For 11 films that contain antimony, the electron affinity, ionisation energy and band gap were calculated with r2SCAN, using the unnamed code, and are summarised in the table. Structures relaxed previously with PBE were used for these calculations.

| crystal | crystal structure | film | electron affinity (eV) | ionisation energy (eV) | band gap (eV) |
|---|---|---|---|---|---|
| Ga6Sb3AsP2(10-10) | P31m | 18.7 Å | 4.208 | 4.610 | 0.4 |
| In2SbP(11-20) | P3m1 | 17.8 Å | 4.298 | 4.729 | 0.4 |
| GaIn2Sb2As(010) | Cm | 6.7 Å | 4.382 | 4.952 | 0.6 |
| Al3InSb2P2(010) | Cm | 6.3 Å | 4.843 | 5.420 | 0.6 |
| Ge2BiSbTe5(010) | Cm | 12.3 Å | 4.051 | 4.709 | 0.7 |
| Ga3InSb4(11-20) | R3m | 11.2 Å | 4.042 | 4.730 | 0.7 |
| AlGaInBSb4(010) | Cm | 10.7 Å | 4.138 | 4.874 | 0.7 |
| CaZn2Sb2(10-11) | P-3m1 | 6.9 Å | 3.606 | 4.453 | 0.8 |
| KSbSe2(001) | P2/c | 12.5 Å | 3.643 | 5.043 | 1.4 |
| Al2Ga2InSb5(11-20) | R3m | 4.5 Å | 3.783 | 5.185 | 1.4 |
| Al2Ga2SbAs3(11-20) | R3m | 4.1 Å | 3.571 | 5.540 | 2.0 |

On the whole, the electron affinity is smaller where the band gap is larger, although the tendency is not strict. One departure from this is found for GaIn2Sb2As(010) compared with Ga6Sb3AsP2(10-10). The band gap is larger for GaIn2Sb2As(010) (0.6 eV against 0.4 eV), but the electron affinity is larger (4.382 eV against 4.208 eV).